This table lists the densities of states near the Fermi level of 9 crystals that contain tantalum, calculated with revPBE in FLEUR. The geometries used here were obtained from an earlier relaxation with r2SCAN. The mean atomic mass is not a calculated result. It follows directly from the chemical formula.

| crystal | DOS within 0.2 eV of the Fermi level (states/eV per atom) | mean atomic mass (u) |
|---|---|---|
| HfTi2TaSi4 (Pmmm) | 0.570 | 70.9 |
| Ta3Mo4 (C2/m) | 0.486 | 132.4 |
| TaVC2 (R-3m) | 0.415 | 64.0 |
| TaNbWMoN4 (Pmm2) | 0.400 | 76.2 |
| TaPdGe (P4/nmm) | 0.655 | 120.0 |
| TaSbS2 (P-6m2) | 0.288 | 91.7 |
| TiTaC2 (R-3m) | 0.298 | 63.2 |
| TaO2 (rutile) | 0.375 | 71.0 |
| ZrTaC2 (R-3m) | 0.286 | 74.0 |

Values of the density of states near the Fermi level lie between 0.286 states/eV per atom, for ZrTaC2, and 0.655 states/eV per atom, for TaPdGe. In this table, the density of states near the Fermi level and the mean atomic mass show no clear relation. Of the crystals listed, 3 contain carbon. Their mean density of states near the Fermi level is 0.333 states/eV per atom, against 0.462 states/eV per atom for the remainder.